I calculated the defect formation energy, outward shift of the neighbours and maximum shift of a host atom of 11 phosphorus vacancies with r2SCAN, using VASP, and the values are collected below.

\begin{tabular}{lrrrrr}
\hline
crystal & crystal structure & defect & defect formation energy (eV) & mean outward shift of neighbours (Å) & max. shift of a host atom (Å) \\
\hline
Ca3Ag3AsP2 & P-6 & P vacancy (next to 6 Ag and 3 Ca), cell of 26 atoms & 2.4 & -0.1 & 0.10 \\
HfRuP & P-62m & P vacancy (next to 6 Hf and 3 Ru), cell of 26 atoms & 4.1 & -0.1 & 0.22 \\
AlIn2SbP2 & Imm2 & P vacancy (next to 2 Al and 2 In), cell of 29 atoms & 3.4 & -0.3 & 0.65 \\
Al3Ga2P5 & Cm & P vacancy (site 1 of 5), cell of 29 atoms & 4.3 & -0.2 & 0.21 \\
AlIn2P3 & P3m1 & P vacancy (next to 3 Al and 1 In), cell of 23 atoms & 3.8 & -0.1 & 0.73 \\
Al5InP6 & P3m1 & P vacancy (site 2 of 6), cell of 47 atoms & 4.5 & -0.1 & 0.36 \\
Y3InP4 & Pm-3m & P vacancy (next to 2 In and 4 Y), cell of 31 atoms & 2.0 & 0.1 & 0.12 \\
Cs3P2Cl9 & P-3m1 & P vacancy, cell of 27 atoms & 2.9 & 0.2 & 0.48 \\
AlInP2 & P-4m2 & P vacancy (next to 4 Al), cell of 31 atoms & 4.7 & -0.1 & 0.15 \\
In5As2P3 & Imm2 & P vacancy (site 1 of 2), cell of 29 atoms & 2.9 & -0.2 & 0.42 \\
AlIn4P5 & R3m & P vacancy (site 2 of 5), cell of 29 atoms & 2.8 & -0.3 & 0.48 \\
\hline
\end{tabular}

At the top of the range in defect formation energy is the P vacancy in AlInP2 with 4.7 eV, at the bottom the P vacancy in Y3InP4 with 2.0 eV. The outward shift of the neighbours and the defect formation energy do not appear to be related in any clear way here. Averaged over the 6 crystals that contain aluminium, the defect formation energy is 3.9 eV, against 2.9 eV for the rest. All defects are neutral. Their energies are for atoms exchanged with the pure elements.